Table of density, volume per atom and formation energy for crystals of space group I4/mcm

Listed here are 11 crystals of space group I4/mcm with their density, volume per atom and formation energy. I obtained every value from PBEsol calculations run in VASP.

| crystal | density (g/cm³) | volume per atom (Å³) | formation energy (eV/atom) |
|---|---|---|---|
| KHCl2 | 1.996 | 23.1 | -1.32 |
| KHF2 | 2.434 | 13.3 | -2.33 |
| KHBr2 | 3.058 | 27.1 | -1.15 |
| Cs3MgCl5 | 3.261 | 34.0 | -2.01 |
| Al5Rh | 4.029 | 16.3 | -0.44 |
| KInTe2 | 5.096 | 33.3 | -0.67 |
| GaTlS2 | 6.140 | 22.9 | -0.60 |
| ZnIn2 | 7.550 | 21.6 | 0.04 |
| Sc2Ir | 7.976 | 19.6 | -0.76 |
| WSb2 | 11.500 | 20.6 | 0.27 |
| W5SiB2 | 16.060 | 12.5 | -0.32 |

Where the density is higher, the formation energy tends to be higher too. Sc2Ir goes against this. Its density is higher than that of Al5Rh (7.976 g/cm³ against 4.029 g/cm³), yet its formation energy is lower (-0.76 eV/atom against -0.44 eV/atom). Of all entries, WSb2 shows the highest formation energy (0.27 eV/atom) and KHF2 the lowest (-2.33 eV/atom). Taking only the 3 crystals that contain hydrogen, the mean formation energy is -1.60 eV/atom, compared with -0.56 eV/atom for all other entries. Replacing one element by the next in its group raises the formation energy at every step (KHF2 -2.33 eV/atom, KHCl2 -1.32 eV/atom, KHBr2 -1.15 eV/atom).